**Density, formation energy and lattice parameter a across crystals of space group Pmm2 that contain sulfur**

For this table we took 6 crystals of space group Pmm2 that contain sulfur and ran r2SCAN+rVV10 calculations in VASP 6.6.1 to get their density, formation energy and lattice parameter a. The mean atomic mass was simply worked out from each formula and was not part of the calculated results.

| crystal | density (g/cm³) | formation energy (eV/atom) | a (Å) | mean atomic mass (u) |
|---|---|---|---|---|
| NbW3S8 | 6.776 | -1.045 | 3.2159 | 75 |
| Cr2SI2O | 4.842 | -1.137 | 3.5571 | 68 |
| TaMoSn2S8 | 5.021 | -0.571 | 3.4244 | 64 |
| Nb2ReMoS8 | 5.402 | -1.017 | 3.2793 | 60 |
| Cr2SBr2O | 4.271 | -1.340 | 3.3807 | 52 |
| Cr2SCl2O | 3.404 | -1.471 | 3.2807 | 37 |

As a tendency rather than a strict rule, the crystals with the higher densities also had the higher formation energies. One exception was NbW3S8 against TaMoSn2S8. NbW3S8 had the higher density (6.776 g/cm³ against 5.021 g/cm³), yet its formation energy was lower, -1.045 eV/atom against -0.571 eV/atom. Looking down the formation energy column, TaMoSn2S8 came out on top with -0.571 eV/atom, while Cr2SCl2O was at the other end with -1.471 eV/atom. Swapping one element for the next one down its group, as in Cr2SCl2O -1.471 eV/atom, Cr2SBr2O -1.340 eV/atom, Cr2SI2O -1.137 eV/atom, raised the formation energy at each step. We grouped together the 3 crystals that contain oxygen. Their formation energy averaged -1.316 eV/atom, while the other crystals averaged -0.878 eV/atom.